# Computed phonon-limited resistivity at 300 K, Young's modulus and elastic constant C11 for crystals of space group R-3m

Calculation setup: PBEsol, code unnamed. The table gives phonon-limited resistivity at 300 K, Young's modulus and elastic constant C11 for 15 crystals of space group R-3m.

| crystal | resistivity from phonons at 300 K (μΩ cm) | Young's modulus (GPa) | C11 (GPa) |
|---|---|---|---|
| Ta2Re3 | 13.62 | 391.6 | 523.7 |
| ScHfN2 | 9.81 | 443.0 | 490.7 |
| Ti2CO | 13.43 | 366.7 | 442.9 |
| YHfN2 | 10.75 | 397.1 | 434.2 |
| ZrAlC2 | 19.38 | 223.6 | 382.1 |
| V2AlC | 32.17 | 195.9 | 343.4 |
| LaHfN2 | 15.83 | 313.2 | 343.3 |
| Hf2Al3Ir | 27.65 | 247.7 | 279.7 |
| Hf2Al3Rh | 35.86 | 226.6 | 262.0 |
| ZrTaSi2 | 47.48 | 155.0 | 223.8 |
| ZrNiSi4 | 27.37 | 192.7 | 222.5 |
| HfNbSi2 | 50.37 | 152.1 | 219.4 |
| Sc2AsO | 65.70 | 170.8 | 185.9 |
| Zn2InN | 32.41 | 100.0 | 164.9 |
| Y2C | 49.63 | 71.4 | 143.6 |

Phonon-limited resistivity at 300 K and Young's modulus run against each other here: a higher phonon-limited resistivity at 300 K mostly comes with a lower Young's modulus. Compare Hf2Al3Rh with ZrNiSi4: phonon-limited resistivity at 300 K 35.86 μΩ cm against 27.37 μΩ cm, so Hf2Al3Rh has the higher phonon-limited resistivity at 300 K. Its Young's modulus, 226.6 GPa, is still higher than the 192.7 GPa of ZrNiSi4.

In the series ScHfN2 9.81 μΩ cm, YHfN2 10.75 μΩ cm, LaHfN2 15.83 μΩ cm, only one element changes, down a group, and phonon-limited resistivity at 300 K increases each time. The 4 crystals that contain nitrogen have a mean phonon-limited resistivity at 300 K of 17.20 μΩ cm, the rest a mean of 34.79 μΩ cm. The highest phonon-limited resistivity at 300 K in the table belongs to Sc2AsO (65.70 μΩ cm), the lowest to ScHfN2 (9.81 μΩ cm).